## Crystals that contain indium and their longitudinal speed of sound and density

This section treats 11 crystals that contain indium. The table gives their longitudinal speed of sound and density, each computed with SevenNet-0 in SevenNet.

```json
[
  {"crystal": "InPd", "structure": "CsCl type", "longitudinal speed of sound (km/s)": 3.60, "density (g/cm³)": 10.14},
  {"crystal": "In2BiAs", "structure": "P-4m2", "longitudinal speed of sound (km/s)": 2.79, "density (g/cm³)": 6.15},
  {"crystal": "AlInBiSb", "structure": "R3m", "longitudinal speed of sound (km/s)": 3.03, "density (g/cm³)": 5.57},
  {"crystal": "GaInAg2Se4", "structure": "P222_1", "longitudinal speed of sound (km/s)": 3.32, "density (g/cm³)": 5.42},
  {"crystal": "Ba3InO", "structure": "Pm-3m", "longitudinal speed of sound (km/s)": 3.43, "density (g/cm³)": 5.29},
  {"crystal": "In2CuPSe2", "structure": "I-4m2", "longitudinal speed of sound (km/s)": 3.95, "density (g/cm³)": 5.19},
  {"crystal": "Ga3InAs4", "structure": "P-43m", "longitudinal speed of sound (km/s)": 4.01, "density (g/cm³)": 5.14},
  {"crystal": "In5SbAs2P2", "structure": "R3m", "longitudinal speed of sound (km/s)": 3.51, "density (g/cm³)": 5.10},
  {"crystal": "Al3InO6", "structure": "C2/m", "longitudinal speed of sound (km/s)": 7.36, "density (g/cm³)": 4.38},
  {"crystal": "AlGaIn3P5", "structure": "Imm2", "longitudinal speed of sound (km/s)": 5.00, "density (g/cm³)": 4.12},
  {"crystal": "AlInP2", "structure": "P-4m2", "longitudinal speed of sound (km/s)": 5.58, "density (g/cm³)": 3.61}
]
```

The longitudinal speed of sound spans a range from 2.79 km/s for In2BiAs to 7.36 km/s for Al3InO6. On the whole, the density falls as the longitudinal speed of sound rises, although the trend admits exceptions. InPd and GaInAg2Se4 depart from the trend. With a longitudinal speed of sound of 3.60 km/s, InPd exceeds GaInAg2Se4 (3.32 km/s), yet the density of InPd, 10.14 g/cm³, is higher than that of GaInAg2Se4, 5.42 g/cm³. The mean longitudinal speed of sound is 5.24 km/s among the 4 crystals that contain aluminium and 3.52 km/s among the others.